# Ionisation energy, band gap and electron affinity of films with (110) faces

Calculated values of the ionisation energy, band gap and electron affinity for 15 films with (110) faces are summarized below. The calculations used PBE+D3 as implemented in GPAW. The geometries were taken from a preceding relaxation with PBEsol.

```
crystal        crystal structure                    film  ionisation energy (eV)  band gap (eV)  electron affinity (eV)
ZnSnSbP(110)                   –   9 Å, P at the surface                     4.9           0.33                     4.5
ZnCl2(110)                 I-42d                   7.8 Å                     7.7           3.87                     3.8
MgO(110)               rock salt                  17.9 Å                     4.6           2.20                     2.4
MgSiAs2(110)               I-42d                  12.6 Å                     5.2           0.97                     4.3
CdO(110)             zinc blende                   7.2 Å                     5.7           0.63                     5.1
HgS(110)             zinc blende                  18.7 Å                     5.5           0.28                     5.2
LiCl(110)              rock salt                  12.6 Å                     6.4           5.21                     1.2
ZnSnSbAs(110)                  –  9 Å, As at the surface                     4.7           0.31                     4.4
InAs(110)            zinc blende                   8.6 Å                     4.9           0.87                     4.0
CdTe(110)            zinc blende                  13.8 Å                     5.2           1.28                     4.0
SnC(110)             zinc blende         8.9 Å, H-capped                     4.5           1.83                     2.7
Ga2AsP(110)                I-42d                   9.8 Å                     5.1           0.84                     4.3
MgCdSe2(110)               I-42d                   8.5 Å                     6.0           2.09                     3.9
AlAs(110)            zinc blende                  10.0 Å                     5.3           0.75                     4.6
ZnSnP2(110)                I-42d                   7.9 Å                     5.2           0.68                     4.5
```

No systematic connection between the band gap and the ionisation energy is apparent in these results.